### Calculated minimum direct gaps for crystals that contain zirconium

For 18 crystals that contain zirconium I calculated the minimum direct gaps with LAK, using VASP. The results are in the table. The geometries came from an earlier relaxation with PBE. Unlike the other columns, the mean atomic mass came from the formula alone.

| crystal | structure | mean atomic mass (u) | minimum direct gap (eV) |
|---|---|---|---|
| KZrCuS3 | Cmcm | 48 | 0.933 |
| BaCaZr2O6 | P4/mmm | 46 | 4.261 |
| CaZr2PbO6 | P4/mmm | 53 | 3.422 |
| ZrO2 | Pca2_1 | 41 | 4.613 |
| Sr2Zr2S3O3 | Pmmm | 50 | 1.747 |
| ZrAl2PbO6 | Imm2 | 45 | 3.755 |
| BaZr2PbO6 | P4/mmm | 62 | 3.960 |
| Ba3ZrTi2O9 | Cmmm | 50 | 2.687 |
| ZrTi2Pb3O9 | P4mm | 64 | 3.336 |
| ZrCuAgS3 | Cmcm | 60 | 0.895 |
| ZrHfPb2O6 | R3m | 78 | 3.660 |
| ZrHfGe2O8 | I-4 | 45 | 4.883 |
| ZrHfO4 | P2_1/m | 56 | 4.971 |
| SrZr3Pb2O9 | P4/mmm | 61 | 3.272 |
| Sr3Zr2O7 | I4/mmm | 46 | 4.114 |
| BaZrO3 | cubic perovskite | 55 | 4.078 |
| SrCaZr2O6 | P4/mmm | 41 | 4.373 |
| ZrHf3O8 | Pmm2 | 63 | 5.165 |

ZrHf3O8 had the largest minimum direct gap in the table (5.165 eV), and ZrCuAgS3 had the smallest minimum direct gap (0.895 eV). In this table the mean atomic mass and the minimum direct gap showed no clear relation.

Averaged over the 3 crystals that contain sulfur, the minimum direct gap was 1.192 eV. For the others the mean was 4.037 eV. Similar mean atomic mass did not mean similar minimum direct gap here: ZrTi2Pb3O9 and ZrHf3O8 had 64 u and 63 u, but 3.336 eV and 5.165 eV.